Table of gap between filled and empty levels, maximum shift of a host atom and defect formation energy for 10 point defects in crystals that contain tellurium. The calculations were done in the unnamed code with PBEsol.

<table>
<tr><th>crystal</th><th>crystal structure</th><th>defect</th><th>gap between filled and empty levels (eV)</th><th>max. shift of a host atom (Å)</th><th>defect formation energy (eV)</th></tr>
<tr><td>Ge2BiSbTe5</td><td>Cm</td><td>Sb-on-Bi antisite, cell of 36 atoms</td><td>0.036</td><td>0.1</td><td>0.159</td></tr>
<tr><td>Bi5SbTe9</td><td>–</td><td>Bi-on-Te antisite (site 7 of 9), sheet, cell of 30 atoms</td><td>0.000</td><td>0.1</td><td>1.165</td></tr>
<tr><td>GeSn4Te4Se</td><td>Cm</td><td>Se-on-Sn antisite (site 4 of 4), cell of 30 atoms</td><td>0.000</td><td>0.2</td><td>1.342</td></tr>
<tr><td>ZnCd3Te2S2</td><td>Cmm2</td><td>Cd-on-Te antisite, cell of 32 atoms</td><td>0.876</td><td>0.8</td><td>1.896</td></tr>
<tr><td>MgZn3TeS3</td><td>P3m1</td><td>Te vacancy, cell of 31 atoms</td><td>0.756</td><td>0.6</td><td>2.280</td></tr>
<tr><td>ZnCdTeSe</td><td>Cm</td><td>Se vacancy (next to 3 Cd and 1 Zn), cell of 23 atoms</td><td>0.299</td><td>1.0</td><td>2.595</td></tr>
<tr><td>Zn5CdTeSe5</td><td>Cm</td><td>Te-on-Zn antisite (site 2 of 5), cell of 36 atoms</td><td>0.281</td><td>0.6</td><td>3.080</td></tr>
<tr><td>MgZn2Te3</td><td>Cm</td><td>Te vacancy (site 1 of 6), cell of 35 atoms</td><td>1.402</td><td>1.2</td><td>3.148</td></tr>
<tr><td>MgZn5Te3Se3</td><td>P3m1</td><td>Mg-on-Te antisite (next to 3 Mg and 1 Zn), cell of 36 atoms</td><td>0.095</td><td>0.3</td><td>3.627</td></tr>
<tr><td>Cd5TeSe2S2</td><td>I-4m2</td><td>Cd vacancy (next to 4 S), cell of 29 atoms</td><td>0.000</td><td>0.2</td><td>3.724</td></tr>
</table>

On the whole, crystals with a larger gap between filled and empty levels also have a larger maximum shift of a host atom, though not every pair follows this. Not every pair follows it. For the Sb-on-Bi antisite in Ge2BiSbTe5 the gap between filled and empty levels is 0.036 eV and for the Se-on-Sn antisite in GeSn4Te4Se it is 0.000 eV, but the maximum shift of a host atom of the Sb-on-Bi antisite in Ge2BiSbTe5 (0.1 Å) is smaller than that of the Se-on-Sn antisite in GeSn4Te4Se (0.2 Å). The 6 crystals that contain zinc have a mean gap between filled and empty levels of 0.618 eV. For the others the mean is 0.009 eV.

For the record: neutral defects only, and the energies assume atoms are exchanged with the pure elements.